For 13 crystals that contain gallium, the mean nearest-neighbour distance, effective electron mass and minimum direct gap were calculated with PBEsol in SIESTA. The results are given in the following table.

```
crystal,mean nearest-neighbour distance (Å),electron mass (mₑ),minimum direct gap (eV)
LaGaO3 (R-3c),2.07,0.537,3.74
ScGaO3 (R3c),1.97,0.475,3.78
ScGaCu2O4 (P-3m1),1.89,0.458,1.50
Y2AlGaO6 (P-6m2),1.96,0.444,3.20
ScAlGa2O6 (R-3),1.93,0.381,3.65
LuAl2GaO6 (R3),1.93,0.352,4.16
Lu2ScGaS6 (P-6m2),2.50,0.336,0.57
AlGaAsP (Pmm2),2.40,0.307,1.42
AlGa4N5 (I-4m2),1.94,0.184,2.12
Al2GaIn3N6 (Cm),1.97,0.119,0.77
Ga2InP3 (P3m1),2.40,0.086,0.96
AlGa3SbAs3 (Pm),2.49,0.033,0.32
AlGa2Sb3 (I-4m2),2.67,0.028,0.36
```

As a rule, though not without exceptions, the crystals with the larger mean nearest-neighbour distance are those with the smaller minimum direct gap. One exception is ScGaO3, compared with ScGaCu2O4. Although the mean nearest-neighbour distance of ScGaO3 is larger (1.97 Å against 1.89 Å), its minimum direct gap (3.78 eV) is larger than that of ScGaCu2O4 (1.50 eV). The largest mean nearest-neighbour distance in the table belongs to AlGa2Sb3 (2.67 Å). The smallest belongs to ScGaCu2O4 (1.89 Å). LuAl2GaO6 and AlGa4N5 have almost equal mean nearest-neighbour distances, 1.93 Å and 1.94 Å. Their minimum direct gaps, however, are clearly different: 4.16 eV and 2.12 eV.